**Crystals that contain oxygen compared by effective electron mass, formation energy and minimum direct gap**

The table lists the effective electron mass, formation energy and minimum direct gap of 9 crystals that contain oxygen, calculated with PBEsol in VASP 6.6.1.

```
crystal                electron mass (mₑ)  formation energy (eV/atom)  minimum direct gap (eV)
KNbWO6 (Imma)                       0.768                     -2.4692                    3.031
Li8SiSnO8 (Amm2)                    0.652                     -2.1736                    3.334
Ba2SrZr2Nb2O12 (R-3m)               0.577                     -3.1707                    2.144
LaSc2BiO6 (R32)                     0.477                     -3.0036                    1.849
LaLuIn2O6 (R32)                     0.387                     -2.4947                    2.696
Sr2SnPbO6 (I4/m)                    0.264                     -2.0648                    0.945
In4SiO8 (C2/m)                      0.228                     -1.7636                    1.396
Zn2AlIn3O8 (R-3m)                   0.211                     -1.8338                    1.634
Zn6CdO7 (Imm2)                      0.076                     -1.4061                    0.339
```

- Looking across the table, effective electron mass and minimum direct gap mostly move together, a larger effective electron mass usually meaning a larger minimum direct gap.
- Despite an effective electron mass of 0.264 mₑ, larger than the 0.211 mₑ of Zn2AlIn3O8, Sr2SnPbO6 has a minimum direct gap of 0.945 eV, which is smaller than the 1.634 eV of Zn2AlIn3O8.
- Of all entries, KNbWO6 has the largest effective electron mass, at 0.768 mₑ, and Zn6CdO7 the smallest, at 0.076 mₑ.